For 11 crystals that contain oxygen we calculated the mean nearest-neighbour distance and effective hole mass with PBEsol in GPAW, and the table collects the results.

| crystal | structure | mean nearest-neighbour distance (Å) | hole mass (mₑ) |
|---|---|---|---|
| Ba3Nb2SnO9 | P-3m1 | 2.16 | 0.5 |
| RbTlO | P4/nmm | 2.31 | 0.9 |
| Sr2TiPbO6 | P4/mmm | 2.15 | 1.2 |
| Ca3ZrTi2O9 | P-3m1 | 2.05 | 1.3 |
| SrTiAl2O6 | R32 | 1.91 | 1.3 |
| MgHfO3 | Cmce | 2.06 | 1.4 |
| LaMg2SbO6 | R-3 | 2.05 | 1.9 |
| HfTi2GeO8 | I-4m2 | 1.83 | 1.9 |
| CaCO3 | R-3c | 1.50 | 2.5 |
| WSnO4 | P2_13 | 1.84 | 4.3 |
| SiGeO4 | C2 | 1.69 | 4.5 |

If you sort by effective hole mass, the mean nearest-neighbour distance tends to drop as you go along. It is a tendency, not a strict rule. Not every pair fits. For MgHfO3 the effective hole mass is 1.4 mₑ and for Ca3ZrTi2O9 it is 1.3 mₑ, so MgHfO3 is ahead there. Its mean nearest-neighbour distance, however, is larger: 2.06 Å for MgHfO3, 2.05 Å for Ca3ZrTi2O9. The effective hole mass is largest for SiGeO4 (4.5 mₑ) and smallest for Ba3Nb2SnO9 (0.5 mₑ). Keep in mind that a calculation of this kind cannot show whether each of these crystals can actually be made. Some of them exist only on paper.